The table below lists the minimum direct gaps of 14 crystals of space group I4/mmm, as calculated with LDA in SIESTA 5.4.2. All structures used here had been relaxed beforehand, with PBEsol. Unlike the other columns, the mean atomic mass is obtained from the formula alone and was not calculated.

```json
[
  {"crystal": "Rb3Ca2Cl7", "mean atomic mass (u)": 48.7, "minimum direct gap (eV)": 4.895},
  {"crystal": "Cs3Ca2Cl7", "mean atomic mass (u)": 60.6, "minimum direct gap (eV)": 5.200},
  {"crystal": "Sr2HfO4", "mean atomic mass (u)": 59.7, "minimum direct gap (eV)": 3.647},
  {"crystal": "Sr2TiO4", "mean atomic mass (u)": 41.0, "minimum direct gap (eV)": 2.082},
  {"crystal": "Al3InN4", "mean atomic mass (u)": 31.5, "minimum direct gap (eV)": 3.025},
  {"crystal": "Cu4Cl2O", "mean atomic mass (u)": 48.7, "minimum direct gap (eV)": 0.985},
  {"crystal": "Ba2SrCaTi4O12", "mean atomic mass (u)": 39.3, "minimum direct gap (eV)": 1.793},
  {"crystal": "Na3Ca2Cl7", "mean atomic mass (u)": 33.1, "minimum direct gap (eV)": 3.532},
  {"crystal": "Li3SbO4", "mean atomic mass (u)": 25.8, "minimum direct gap (eV)": 2.101},
  {"crystal": "RbAuO", "mean atomic mass (u)": 99.5, "minimum direct gap (eV)": 1.456},
  {"crystal": "Zr2Pb3S7", "mean atomic mass (u)": 85.7, "minimum direct gap (eV)": 0.890},
  {"crystal": "K3Ca2Cl7", "mean atomic mass (u)": 37.1, "minimum direct gap (eV)": 4.720},
  {"crystal": "Sr2SnO4", "mean atomic mass (u)": 51.1, "minimum direct gap (eV)": 2.994},
  {"crystal": "K2PtH4", "mean atomic mass (u)": 39.6, "minimum direct gap (eV)": 2.505}
]
```

The mean atomic mass and the minimum direct gap appear to vary independently of each other in this set. Of the crystals listed, Cs3Ca2Cl7 has the largest minimum direct gap (5.200 eV), while Zr2Pb3S7 has the smallest minimum direct gap (0.890 eV). Averaged over the 5 crystals that contain calcium, the minimum direct gap comes to 4.028 eV, against 2.187 eV for the crystals that do not.